**Calculated mean nearest-neighbour distance and in-plane Young's modulus for sheets that contain tungsten**

Below you'll find mean nearest-neighbour distance and in-plane Young's modulus for 7 sheets that contain tungsten. These are calculated values. I used the unnamed code with r2SCAN+SOC.

| crystal | mean nearest-neighbour distance (Å) | in-plane Young's modulus (N/m) |
|---|---|---|
| NbWTe4 | 2.746 | 71 |
| WTe2 | 2.728 | 91 |
| NbWSe4 | 2.549 | 100 |
| WSn3SeS7 | 2.486 | 67 |
| WSeS | 2.447 | 136 |
| WS2 | 2.409 | 148 |
| WO2 | 2.035 | 251 |

The highest in-plane Young's modulus in the table belongs to WO2 (251 N/m). The lowest belongs to WSn3SeS7 (67 N/m). There is a rough inverse trend. A larger mean nearest-neighbour distance mostly comes with a lower in-plane Young's modulus. The trend breaks for WTe2 and WSn3SeS7. Their mean nearest-neighbour distances are 2.728 Å and 2.486 Å, their in-plane Young's moduli 91 N/m and 67 N/m. So WTe2 has the larger mean nearest-neighbour distance but a higher in-plane Young's modulus.